Below you will find 8 crystals of space group Fm-3m, together with their transverse speed of sound, shear modulus, longitudinal speed of sound and degree of spin polarisation near the Fermi level. These numbers were calculated using VASP 6.6.1 and PBEsol.

```
crystal,transverse speed of sound (km/s),shear modulus (GPa),longitudinal speed of sound (km/s),degree of spin polarisation (%)
Co7Pt,3.14,112,5.80,73
Ba2TiRuO6,3.98,109,7.01,57
FeNi6Pt,3.04,103,5.73,68
Ni7Cu,3.20,96,6.07,73
Cr3Si,3.70,93,7.24,2
Ni7Sb,2.84,78,5.67,52
Ba2CoWO6,2.83,63,5.44,100
Cs2MoCl6,1.25,6,2.31,100
```

The longitudinal speed of sound and the degree of spin polarisation near the Fermi level tend to move in opposite directions in this table, although not without exception. Not every pair follows this. The degree of spin polarisation near the Fermi level of Ni7Cu (73 %) is higher than that of Ni7Sb (52 %), even though Ni7Cu has a higher longitudinal speed of sound, 6.07 km/s against 5.67 km/s.